Here are 8 films that contain strontium. For each I give the electron affinity, surface energy and minimum direct gap as I calculated them at the PBEsol level with GPAW.

| crystal | crystal structure | film | electron affinity (eV) | surface energy (J/m²) | minimum direct gap (eV) |
|---|---|---|---|---|---|
| SrCdF4(11-20) | R-3m | 4.0 Å | 2.7 | 0.4 | 4.55 |
| SrBrF(100) | P4/nmm | 8.3 Å | 1.6 | 0.5 | 4.37 |
| SrHBr(100) | P4/nmm | 6.3 Å | 1.5 | 0.6 | 3.61 |
| Sr2CN2Cl2(010) | C2/m | 10.6 Å | 1.5 | 0.5 | 3.29 |
| SrH2(001) | Pnma | 14.4 Å | 1.3 | 0.6 | 3.01 |
| BaSrO4(100) | Pmn2_1 | 10.1 Å | 1.0 | 0.5 | 2.55 |
| SrMoSnO6(11-20) | P312 | 10.7 Å | 5.4 | 0.8 | 1.56 |
| SrCaO2(11-20) | P-6m2 | 8.5 Å | 1.3 | 1.2 | 1.08 |

The spread in minimum direct gap is set by SrCdF4(11-20), at 4.55 eV, and SrCaO2(11-20), at 1.08 eV. As far as I can see, surface energy tends to drop as minimum direct gap rises in this set.

An exception I noticed is SrHBr(100): its minimum direct gap of 3.61 eV is above the 2.55 eV of BaSrO4(100), but its surface energy, 0.6 J/m², is higher than the 0.5 J/m² I get for BaSrO4(100). Among the 3 crystals that contain oxygen, the mean minimum direct gap is 1.73 eV, compared with 3.77 eV for the remaining ones.